# Calculated minimum direct gap and mean nearest-neighbour distance of films that contain cadmium

The following table gives minimum direct gap and mean nearest-neighbour distance for 10 films that contain cadmium. These are calculated values, obtained with SIESTA 5.4.2 at the PBE level.

```json
[
  {"crystal": "CdF2(111)", "crystal structure": "fluorite", "film": "9.5 Å", "minimum direct gap (eV)": 3.41, "mean nearest-neighbour distance (Å)": 2.378},
  {"crystal": "CdS(11-20)", "crystal structure": "wurtzite", "film": "8.4 Å", "minimum direct gap (eV)": 2.01, "mean nearest-neighbour distance (Å)": 2.513},
  {"crystal": "Mg2CdO3(110)", "crystal structure": "I4/mmm", "film": "8.9 Å", "minimum direct gap (eV)": 2.01, "mean nearest-neighbour distance (Å)": 2.156},
  {"crystal": "CdZnS2(11-20)", "crystal structure": "R3m", "film": "11.8 Å", "minimum direct gap (eV)": 1.98, "mean nearest-neighbour distance (Å)": 2.394},
  {"crystal": "Zn4CdTe5(100)", "crystal structure": "I-4m2", "film": "6.6 Å", "minimum direct gap (eV)": 1.78, "mean nearest-neighbour distance (Å)": 2.685},
  {"crystal": "CdPbSeS(10-10)", "crystal structure": "P6_3mc", "film": "3.6 Å", "minimum direct gap (eV)": 1.64, "mean nearest-neighbour distance (Å)": 2.657},
  {"crystal": "Cd4HgS5(100)", "crystal structure": "I-4m2", "film": "8.4 Å", "minimum direct gap (eV)": 1.58, "mean nearest-neighbour distance (Å)": 2.521},
  {"crystal": "Cd2PCl(11-20)", "crystal structure": "P3m1", "film": "8.6 Å", "minimum direct gap (eV)": 1.04, "mean nearest-neighbour distance (Å)": 2.532},
  {"crystal": "BaCd2As2(10-11)", "crystal structure": "P-3m1", "film": "7.1 Å", "minimum direct gap (eV)": 0.85, "mean nearest-neighbour distance (Å)": 2.820},
  {"crystal": "Cd2SeS(11-20)", "crystal structure": "R-3m", "film": "7.9 Å", "minimum direct gap (eV)": 0.31, "mean nearest-neighbour distance (Å)": 2.602}
]
```

The mean nearest-neighbour distance ranges from 2.156 Å for Mg2CdO3(110) to 2.820 Å for BaCd2As2(10-11). The data suggest that the minimum direct gap is generally smaller for crystals with a larger mean nearest-neighbour distance. Compare Zn4CdTe5(100) with Cd2PCl(11-20): mean nearest-neighbour distance 2.685 Å against 2.532 Å, minimum direct gap 1.78 eV against 1.04 eV. Here the larger mean nearest-neighbour distance comes with a larger minimum direct gap, contrary to the tendency. Although the mean nearest-neighbour distance of CdF2(111) (2.378 Å) is close to that of CdZnS2(11-20) (2.394 Å), their minimum direct gaps differ markedly: 3.41 eV against 1.98 eV.